The table below lists the mean nearest-neighbour distance, lattice parameter c and band gap of 12 crystals of space group Pbcn that contain oxygen, calculated with r2SCAN in VASP.

| crystal | mean nearest-neighbour distance (Å) | c (Å) | band gap (eV) |
|---|---|---|---|
| La2O3 | 2.38 | 6.241 | 4.43 |
| Y2O3 | 2.24 | 5.879 | 4.90 |
| Sc2O3 | 2.07 | 5.496 | 4.13 |
| ZrO2 | 2.05 | 5.231 | 4.83 |
| HfO2 | 2.03 | 5.207 | 5.30 |
| WO2 | 2.00 | 4.718 | 0.00 |
| Ga2O3 | 1.94 | 5.124 | 3.16 |
| TiO2 | 1.88 | 4.910 | 3.01 |
| GeO2 | 1.87 | 4.780 | 2.72 |
| Al2O3 | 1.86 | 4.935 | 6.60 |
| VO2 | 1.83 | 4.862 | 0.00 |
| SiO2 | 1.76 | 4.486 | 6.72 |

Crystals with a larger mean nearest-neighbour distance mostly have a larger lattice parameter c as well. Compare WO2 and Al2O3: the mean nearest-neighbour distance is larger for WO2 (2.00 Å, against 1.86 Å), but the lattice parameter c is smaller (4.718 Å, against 4.935 Å). Of all the crystals here, La2O3 has the largest lattice parameter c (6.241 Å), while SiO2 has the smallest (4.486 Å).